## Crystals that contain oxygen: band gap and shear modulus

We calculated the band gap and shear modulus of 8 crystals that contain oxygen with r2SCAN, using the unnamed plane-wave code. The table shows the results.

```
crystal            structure  band gap (eV)  shear modulus (GPa)
MgHfO3                P4/mbm          2.739                 53.0
BaSrZrTiO6               I-4          2.931                 98.6
LiAg3O2                 R-3m          1.139                  5.0
LaNbO4                  C2/c          4.323                 38.7
Al3BiO6                   R3          3.197                100.7
ScGaSiGeO7                P1          4.648                 64.4
TaNbO5                Pmc2_1          3.241                 20.1
CaNbO3      cubic perovskite          0.000                 70.0
```

The shear modulus ranges from 5.0 GPa for LiAg3O2 to 100.7 GPa for Al3BiO6. The shear modulus does not follow the band gap in any clear way for these crystals. A similar band gap does not mean a similar shear modulus here: Al3BiO6 and TaNbO5 have 3.197 eV and 3.241 eV, but 100.7 GPa and 20.1 GPa.